Calculated surface energy and mean nearest-neighbour distance of films with (010) faces

The table below lists the surface energy and mean nearest-neighbour distance of 6 films with (010) faces. All values were calculated with PET-OMAD-S using UPET 0.3.1.

| crystal | crystal structure | film | surface energy (J/m²) | mean nearest-neighbour distance (Å) |
|---|---|---|---|---|
| Cu2BrCl(010) | Pmc2_1 | 13.2 Å | -0.08 | 2.298 |
| Ca6MgAu(010) | C2/m | 8.7 Å | 0.30 | 3.073 |
| AuPdSn8(010) | C222 | 17.6 Å | 0.40 | 2.774 |
| Nb2CN(010) | Pmmn | 4.4 Å | 1.39 | 2.125 |
| WP2(010) | Cmc2_1 | 11.1 Å | 1.45 | 2.274 |
| CoNiSi2(010) | Pmc2_1 | 5.8 Å | 3.29 | 2.211 |

The values of the surface energy extend from -0.08 J/m², obtained for Cu2BrCl(010), up to 3.29 J/m², obtained for CoNiSi2(010). In general, a higher surface energy is accompanied by a smaller mean nearest-neighbour distance, although the relation is not strict. The tendency does not hold for Ca6MgAu(010) and Cu2BrCl(010). Here Ca6MgAu(010) has the higher surface energy (0.30 J/m², against -0.08 J/m² for Cu2BrCl(010)), but its mean nearest-neighbour distance, 3.073 Å, is larger than the 2.298 Å found for Cu2BrCl(010).